# Fermi velocity, density and mean nearest-neighbour distance in a set of crystals that contain germanium

The table lists 11 crystals that contain germanium with their Fermi velocity, density and mean nearest-neighbour distance, calculated with optB86b-vdW in VASP. Unlike the other columns, the mean atomic mass comes directly from the formula, not from the calculations.

```
crystal	structure	mean Fermi velocity (×10⁵ m/s)	density (g/cm³)	mean atomic mass (u)	mean nearest-neighbour distance (Å)
AlGe	Cmmm	13.404	4.62	49.8	2.85
SiGe	NiAs type	11.109	4.61	50.4	2.63
GePb	zinc blende	8.236	7.05	139.9	2.78
GaGe	zinc blende	7.437	5.00	71.2	2.49
GePb2C	R3m	5.534	8.01	124.8	2.45
HfGe	rock salt	4.733	10.49	125.6	2.71
ZrGe	rock salt	4.621	6.68	81.9	2.73
GeSe2	CdI2 type	3.329	5.55	76.9	2.60
ZnGeN2	P-6m2	3.155	5.21	41.5	1.89
HfMoGe	I4mm	3.117	11.24	115.7	2.76
NiMoGe	I4mm	2.579	9.34	75.8	2.51
```

HfMoGe has the highest density in the table, 11.24 g/cm³, and SiGe the lowest, 4.61 g/cm³. Comparing any two crystals, the one with the higher density usually has the higher mean atomic mass too.

The tendency does not hold for HfMoGe and GePb. Although HfMoGe has the higher density, 11.24 g/cm³ compared with 7.05 g/cm³, its mean atomic mass of 115.7 u is lower than the 139.9 u of GePb. Although the atoms of GePb are heavier, it is the less dense of the two. Its atoms take up more room: the volume per atom is 33.0 Å³, against 17.1 Å³ for HfMoGe. Density is mean atomic mass over volume per atom, so the volume difference outweighs the mass difference.